**Table of bulk modulus, Debye temperature and shear modulus for a set of crystals of space group R3m that contain nitrogen**

The table below lists the bulk modulus, Debye temperature and shear modulus of 15 crystals of space group R3m that contain nitrogen, as calculated with PET-OMat-S in UPET.

```
crystal,bulk modulus (GPa),elastic Debye temperature (K),shear modulus (GPa)
In4Sb2PN,44.7,134.8,8.12
NaTiIN,59.3,321.1,31.03
Ga5As4N,65.7,296.1,31.50
NaTiBrN,66.9,382.1,35.61
CaScTlN2,80.3,379.9,55.29
Al4As2PN,81.8,388.4,31.44
Al4InP4N,82.5,388.6,29.99
AlGaIn3N5,136.1,457.6,66.72
ZrWSiN,167.2,197.3,18.28
YSc3InN5,178.1,649.4,113.34
Y3Sc2Al2N7,178.1,648.8,101.30
ScAlIn2N4,185.8,589.7,104.32
Nb4CrCN4,239.8,593.8,118.46
TaMoN,254.3,343.3,72.01
Hf2TiNb2N5,261.8,520.2,120.53
```

A higher shear modulus is, for the most part, accompanied by a higher Debye temperature. This does not hold for TaMoN and Al4InP4N. The shear modulus is 72.01 GPa for TaMoN and 29.99 GPa for Al4InP4N, while the Debye temperature is 343.3 K and 388.6 K, so the Debye temperature of TaMoN is lower.

The shear modulus ranges from 8.12 GPa for In4Sb2PN to 120.53 GPa for Hf2TiNb2N5. Averaged over the 3 crystals that contain phosphorus, the shear modulus is 23.18 GPa. For the remaining crystals the mean is 72.37 GPa.